# Table of band gap and surface energy: films with (110) faces that contain selenium

The following 16 films with (110) faces that contain selenium were calculated with PBE in Quantum ESPRESSO 7.5, and the table reports their band gap and surface energy.

| crystal | crystal structure | film | band gap (eV) | surface energy (J/m²) |
|---|---|---|---|---|
| CaSe(110) | rock salt | 8.4 Å | 2.1 | 0.8 |
| TeSe(110) | P4/mmm | 11.6 Å | 0.0 | 0.1 |
| Li3PSe2S2(110) | Fmm2 | 5.8 Å | 2.3 | 0.3 |
| Cr3Se4(110) | C2/m | 3.5 Å | 0.0 | 0.4 |
| Na2SeO(110) | P4/mmm | 6.2 Å | 0.0 | 0.3 |
| PbSe(110) | rock salt | 8.7 Å | 1.1 | 0.3 |
| GaInSe2(110) | P4/mmm | 8.6 Å | 0.0 | 0.2 |
| CaSeO3(110) | Pnma | 5.2 Å | 4.6 | 0.3 |
| CdSe(110) | zinc blende | 8.8 Å | 1.3 | 0.3 |
| PdSe2(110) | Pa-3 | 4.4 Å | 0.0 | 0.5 |
| LuSe(110) | rock salt | 15.9 Å | 0.0 | 0.8 |
| GeSe2(110) | I-42d | 15.0 Å | 1.4 | 0.4 |
| Pb6SeS5(110) | P2/m | 3.7 Å | 0.7 | 0.4 |
| In2TeSe(110) | P4/mmm | 6.1 Å | 0.0 | 0.1 |
| ZnSe(110) | zinc blende | 6.1 Å | 1.9 | 0.3 |
| InCuSe2(110) | I-42d | 8.3 Å | 0.6 | 0.3 |

Comparing the surface energy with the band gap across the table reveals no consistent pattern.